## The mean nearest-neighbour distance and surface energy of films with (10-10) faces as calculated

For 6 films with (10-10) faces, the following table gives the mean nearest-neighbour distance and surface energy. These values come from calculations with r2SCAN+D4, carried out in the unnamed code.

| crystal | crystal structure | film | mean nearest-neighbour distance (Å) | surface energy (J/m²) |
|---|---|---|---|---|
| CdTe(10-10) | wurtzite | 8.1 Å | 2.76 | 0.3 |
| In2S3(10-10) | R-3c | 7.6 Å | 2.47 | 0.4 |
| CdS(10-10) | wurtzite | 14.3 Å | 2.49 | 0.5 |
| AlP(10-10) | wurtzite | 13.4 Å | 2.33 | 1.0 |
| LaCuO2(10-10) | R-3m | 7.8 Å | 1.89 | 1.8 |
| GaCuO2(10-10) | R-3m | 6.9 Å | 1.84 | 2.2 |

The table suggests that the surface energy runs against the mean nearest-neighbour distance, so that a larger mean nearest-neighbour distance generally goes along with a lower surface energy. Compare CdS(10-10) with In2S3(10-10): CdS(10-10) has the larger mean nearest-neighbour distance, 2.49 Å against 2.47 Å, while its surface energy of 0.5 J/m² is higher than the 0.4 J/m² of In2S3(10-10).